**Table of lattice parameter c and mean nearest-neighbour distance: crystals of space group P4/nmm that contain fluorine**

Below are lattice parameter c and mean nearest-neighbour distance for 6 crystals of space group P4/nmm that contain fluorine. The values come from AM05 calculations run in SIESTA 5.4.2.

```
crystal  c (Å)  mean nearest-neighbour distance (Å)
BaIF     8.076                                 2.99
BaClF    7.237                                 2.84
PbClF    7.216                                 2.73
SnClF    7.234                                 2.67
CaClF    6.803                                 2.55
SrZnNF   8.417                                 2.28
```

8.417 Å for SrZnNF is the largest lattice parameter c listed. The smallest is 6.803 Å, for CaClF. Sorting by lattice parameter c does not bring out any clear order in mean nearest-neighbour distance.